Calculated mean nearest-neighbour distance, Young's modulus and transverse speed of sound for crystals of space group Pmc2_1

The following table covers 11 crystals of space group Pmc2_1. It shows their calculated mean nearest-neighbour distance, Young's modulus and transverse speed of sound, obtained with PET-OMat-S in UPET 0.3.1.

| crystal | mean nearest-neighbour distance (Å) | Young's modulus (GPa) | transverse speed of sound (km/s) |
|---|---|---|---|
| HfTiPb2N4 | 2.074 | 87.01 | 1.993 |
| HfWO5 | 1.869 | 74.06 | 2.257 |
| AlGaSbN | 2.146 | 71.65 | 2.269 |
| HfVO4 | 1.872 | 65.28 | 2.346 |
| CoPdGe2 | 2.403 | 143.50 | 2.494 |
| NbPt2Si3 | 2.473 | 200.23 | 2.769 |
| NiIrSi2 | 2.344 | 214.18 | 2.932 |
| LiMnSnO4 | 1.974 | 126.95 | 3.150 |
| Al4FeOs | 2.541 | 191.18 | 3.223 |
| VMoGe4 | 2.594 | 220.98 | 3.418 |
| Ta2NbN3 | 2.086 | 436.06 | 3.832 |

For most crystals here, the transverse speed of sound and the Young's modulus change in the same direction. A higher transverse speed of sound usually comes with a higher Young's modulus. HfVO4 and HfTiPb2N4 go against this tendency. HfVO4 has the higher transverse speed of sound of the two (2.346 km/s and 1.993 km/s), but its Young's modulus of 65.28 GPa is lower than that of HfTiPb2N4, which is 87.01 GPa. It helps to look at a subset. Among the crystals, 3 contain hafnium. Their mean Young's modulus is 75.45 GPa, against 200.59 GPa for the remaining ones.